The following table gives calculated values for the band gap, electron affinity and ionisation energy of 8 films that contain antimony. The calculations were carried out in CP2K with PBE. It should be mentioned that the crystal structures were taken from an earlier relaxation with PBEsol.

```
crystal            crystal structure    film  band gap (eV)  electron affinity (eV)  ionisation energy (eV)
In3SbP2(100)                   I-4m2   8.6 Å            0.7                    4.00                   4.741
BaTaSbO6(11-20)                 P312   5.4 Å            2.5                    3.83                   6.366
Al2In3SbAs4(010)                  Cm   4.3 Å            1.6                    3.67                   5.263
Ir2SbAsS2(001)                  P2_1  11.8 Å            0.4                    4.51                   4.931
LuScNi2Sb2(11-20)                R3m   4.3 Å            0.3                    3.23                   3.558
Na3Sb(0001)                 P6_3/mmc   4.7 Å            0.6                    2.15                   2.801
Al4GaSb5(100)                   Imm2   8.7 Å            0.7                    4.06                   4.737
GaIn4SbAs4(11-20)                R3m   4.3 Å            1.4                    3.62                   5.040
```

Broadly speaking, the ionisation energy increases with the band gap in this set, so that a larger band gap generally means a higher ionisation energy. The tendency does not hold for every pair. Compare Al4GaSb5(100) and Ir2SbAsS2(001): Al4GaSb5(100) has the larger band gap (0.7 eV against 0.4 eV), while its ionisation energy is lower (4.737 eV against 4.931 eV). Of the crystals in the table, BaTaSbO6(11-20) has the highest ionisation energy, 6.366 eV, and Na3Sb(0001) has the lowest, 2.801 eV.